The table below lists the Poisson's ratio, elastic constant C11, mean nearest-neighbour distance and bulk modulus of 11 crystals that contain silver, all calculated with EAM in LAMMPS.

| crystal | Poisson's ratio | C11 (GPa) | mean nearest-neighbour distance (Å) | bulk modulus (GPa) |
|---|---|---|---|---|
| Cu5Ag (P4/mmm) | 0.3796 | 139.95 | 2.572 | 109.1 |
| NiCu2Ag (I-4m2) | 0.4152 | 119.78 | 2.658 | 111.8 |
| CoAg3 (R-3m) | 0.3429 | 194.29 | 2.726 | 119.7 |
| NiAg (P4/mmm) | 0.3656 | 188.42 | 2.731 | 127.1 |
| Al2CuAg (R3m) | 0.3549 | 166.35 | 2.738 | 109.9 |
| Al3CuAg (R3m) | 0.3511 | 156.09 | 2.756 | 101.3 |
| AgPt3 (Cu3Au type) | 0.3839 | 316.71 | 2.772 | 257.8 |
| CoAg3 (Cu3Au type) | 0.3356 | 161.73 | 2.806 | 126.1 |
| Al5Ag3 (P4/mmm) | 0.3706 | 130.94 | 2.860 | 101.3 |
| TiAg3 (P6_3/mmc) | 0.3664 | 155.59 | 2.894 | 109.8 |
| AgPb (CsCl type) | 0.4251 | 69.56 | 3.110 | 67.2 |

Looking at the bulk modulus, the extremes are AgPt3 at 257.8 GPa and AgPb at 67.2 GPa. On the whole, a higher elastic constant C11 goes along with a higher bulk modulus in this set. This does not hold for Al3CuAg and NiCu2Ag: the elastic constant C11 of Al3CuAg is higher (156.09 GPa compared with 119.78 GPa), but its bulk modulus is lower, 101.3 GPa against 111.8 GPa.